The table covers 8 point defects in crystals that contain arsenic. Its columns give the change in volume per atom and distance to the site's neighbours, computed with LDA in GPAW 26.7.0.

| crystal | crystal structure | defect | change in volume (%) | mean distance to neighbours (Å) |
|---|---|---|---|---|
| AlBAs2 | R3m | Si-doped, cell of 28 atoms | -0.841 | 1.986 |
| AlB3As2P2 | R3m | Ge-doped, cell of 32 atoms | -0.713 | 2.057 |
| GaAlAs2 | P3m1 | Be-doped, cell of 48 atoms | -1.206 | 2.267 |
| Ga5InSb3As3 | P3m1 | Se-doped, cell of 36 atoms | -0.473 | 2.547 |
| Ga4As3P | Amm2 | Te-doped, −1.5% biaxial strain in the (001) plane, cell of 32 atoms | 1.522 | 2.634 |
| AlGaSbAs | P3m1 | Te-doped, −2% biaxial strain in the (0001) plane, cell of 36 atoms | 0.662 | 2.647 |
| AlGaIn2As4 | Pmm2 | Sn-doped, cell of 32 atoms | 2.226 | 2.649 |
| Ba3AsN | Pm-3m | 25% Te | 0.665 | 3.856 |

The distance to the site's neighbours ranges from 1.986 Å for Si-doped AlBAs2 to 3.856 Å for Ba3AsN with 25% Te. Compare the change in volume per atom with the distance to the site's neighbours. In most cases the crystal whose change in volume per atom is larger also has the larger distance to the site's neighbours. Compare Si-doped AlBAs2 and Be-doped GaAlAs2. Si-doped AlBAs2 has the larger change in volume per atom, -0.841 % against -1.206 %. But its distance to the site's neighbours, 1.986 Å, is smaller than the 2.267 Å of Be-doped GaAlAs2. Te-doped AlGaSbAs has a change in volume per atom of 0.662 %, and Ba3AsN with 25% Te one of 0.665 %. That is nearly the same. Yet the distance to the site's neighbours is 2.647 Å for Te-doped AlGaSbAs and 3.856 Å for Ba3AsN with 25% Te. Split the table in two. The 5 crystals that contain aluminium have a mean distance to the site's neighbours of 2.321 Å. The others have a mean of 3.012 Å.